The following table summarises calculated maximum gap near the Fermi level and distance to the site's neighbours for 10 scandium-doped crystals, obtained with r2SCAN in the unnamed code.

| crystal | crystal structure | defect | max. gap near the Fermi level (eV) | mean distance to neighbours (Å) |
|---|---|---|---|---|
| Mg2InAgTe4 | I-42m | Sc-doped, cell of 40 atoms | 1.8 | 2.79 |
| WO3 | P6/mmm | Sc-doped, cell of 24 atoms | 0.6 | 2.05 |
| PbS | rock salt | Sc-doped, cell of 54 atoms | 0.9 | 2.67 |
| Ti2GaPt2Sb | I-42d | Sc-doped, cell of 24 atoms | 0.9 | 2.92 |
| Ba2ZrO4 | I4/mmm | Sc-doped, cell of 35 atoms | 3.7 | 2.11 |
| SrTiO3 | I4/mcm | Sc-doped, cell of 40 atoms | 2.7 | 2.67 |
| CdS | rock salt | Sc-doped, cell of 32 atoms | 0.8 | 2.64 |
| Y2Si2O7 | C2/m | Sc-doped, cell of 33 atoms | 5.5 | 2.13 |
| HfSiC2 | Cm | Sc-doped, −1.5% biaxial strain in the (11-20) plane, cell of 32 atoms | 1.3 | 2.15 |
| PbTe | rock salt | Sc-doped, cell of 32 atoms | 1.2 | 3.03 |

No clear relation between the maximum gap near the Fermi level and the distance to the site's neighbours is apparent in this table. Averaged over the 4 crystals that contain oxygen, the distance to the site's neighbours is 2.24 Å, compared with 2.70 Å for the others. Of the crystals listed, Sc-doped PbTe has the largest distance to the site's neighbours (3.03 Å), while the smallest distance to the site's neighbours belongs to Sc-doped WO3 (2.05 Å).